All values in the table come from r2SCAN-L calculations in VASP, and they cover the density of states near the Fermi level and formation energy of 8 crystals that contain germanium.

| crystal | DOS within 0.2 eV of the Fermi level (states/eV per atom) | formation energy (eV/atom) |
|---|---|---|
| HfTaGe (I4/mmm) | 0.4 | -0.545 |
| CrCo2Ge (Heusler) | 0.5 | -0.124 |
| Ti2VGe6 (C222) | 0.4 | -0.236 |
| TaVGe (I4/mmm) | 0.8 | -0.094 |
| Co2ReGe (Heusler) | 0.9 | 0.254 |
| Ru4SiGe (P4/mmm) | 1.3 | 0.075 |
| TaNbGe (I4/mmm) | 0.5 | -0.301 |
| Ti2TaGe6 (C222) | 0.3 | -0.267 |

Broadly speaking, a crystal with a higher formation energy also has a higher density of states near the Fermi level, but the pattern is not strict. Compare Ti2VGe6 with TaNbGe. The formation energy of Ti2VGe6 is higher (-0.236 eV/atom against -0.301 eV/atom), and still its density of states near the Fermi level of 0.4 states/eV per atom is lower than that of TaNbGe, which is 0.5 states/eV per atom.